## Maximum zone-centre phonon frequency without LO shift and mean nearest-neighbour distance of crystals of three elements

Below are 9 crystals of three elements. The columns give their maximum zone-centre phonon frequency without LO shift and mean nearest-neighbour distance. These values come from LDA calculations in SIESTA 5.4.2.

```
crystal,structure,"max. phonon at Γ, no LO shift (cm⁻¹)",mean nearest-neighbour distance (Å)
Ga3Pb2S2,R-3m,207.4,2.81
Mg2BiBr,R3m,268.4,2.78
MgPbS2,R-3m,267.9,2.70
NbAgRu2,Heusler,216.6,2.69
AlGaAu,half-Heusler,240.6,2.60
Al2HgS4,spinel,455.5,2.42
Nb2AlC,P6_3/mmc,672.9,2.33
NaTaO2,P6_3/mmc,684.9,2.16
WGeO4,P4/mmm,650.4,2.08
```

- NaTaO2 has the highest maximum zone-centre phonon frequency without LO shift in the table, at 684.9 cm⁻¹. Ga3Pb2S2 has the lowest, at 207.4 cm⁻¹.
- Crystals with a higher maximum zone-centre phonon frequency without LO shift mostly have a smaller mean nearest-neighbour distance. This is a tendency, not a strict rule.
- Compare Mg2BiBr with NbAgRu2. The maximum zone-centre phonon frequency without LO shift is higher for Mg2BiBr, at 268.4 cm⁻¹ against 216.6 cm⁻¹. The mean nearest-neighbour distance of Mg2BiBr, 2.78 Å, is nevertheless larger than that of NbAgRu2, 2.69 Å.